**Table of density and mean nearest-neighbour distance for crystals of two elements**

The following 17 crystals of two elements were calculated with PET-OMAD-S in UPET, and the table gives their density and mean nearest-neighbour distance. The column of mean atomic mass is included for reference and is determined by composition alone.

| crystal | structure | mean atomic mass (u) | density (g/cm³) | mean nearest-neighbour distance (Å) |
|---|---|---|---|---|
| Ti3Al5 | Pmmm | 34.81 | 3.7 | 2.742 |
| InP | P4_2/mnm | 72.90 | 4.5 | 2.526 |
| InF3 | R-3c | 42.95 | 4.7 | 2.082 |
| LaSi2 | P4_132 | 65.03 | 5.0 | 2.611 |
| Sr2Hg | I4/mmm | 125.28 | 5.6 | 3.384 |
| RuSi2 | fluorite | 52.41 | 5.9 | 2.433 |
| YGe3 | Cmcm | 76.70 | 6.4 | 2.599 |
| CrN | WC type | 33.00 | 7.0 | 1.996 |
| LuBr2 | fluorite | 111.59 | 7.1 | 2.942 |
| Ge5Pb3 | Pm | 123.09 | 7.2 | 2.603 |
| HfTe2 | CdI2 type | 144.56 | 8.3 | 2.865 |
| TlSe | NiAs type | 141.68 | 8.9 | 2.987 |
| TaP | NiAs type | 105.96 | 11.4 | 2.518 |
| Tl4Pt | Im-3m | 202.52 | 12.1 | 2.828 |
| Pd3Pb | Cu3Au type | 131.62 | 13.3 | 2.856 |
| Hf2Rh | I4/mcm | 153.30 | 13.5 | 2.753 |
| PdIr2 | I4/mmm | 163.62 | 19.1 | 2.664 |

Of the crystals listed, Sr2Hg has the largest mean nearest-neighbour distance, at 3.384 Å, and CrN the smallest, at 1.996 Å. Crystals with a higher mean atomic mass tend to have a larger mean nearest-neighbour distance as well, though not in every case. A counterexample is TaP against Ti3Al5: its mean atomic mass is higher (105.96 u against 34.81 u), but its mean nearest-neighbour distance of 2.518 Å is smaller than the 2.742 Å of Ti3Al5. Sr2Hg (mean atomic mass 125.28 u) and Ge5Pb3 (mean atomic mass 123.09 u) are nearly matched in mean atomic mass. Their mean nearest-neighbour distances, 3.384 Å and 2.603 Å, are not.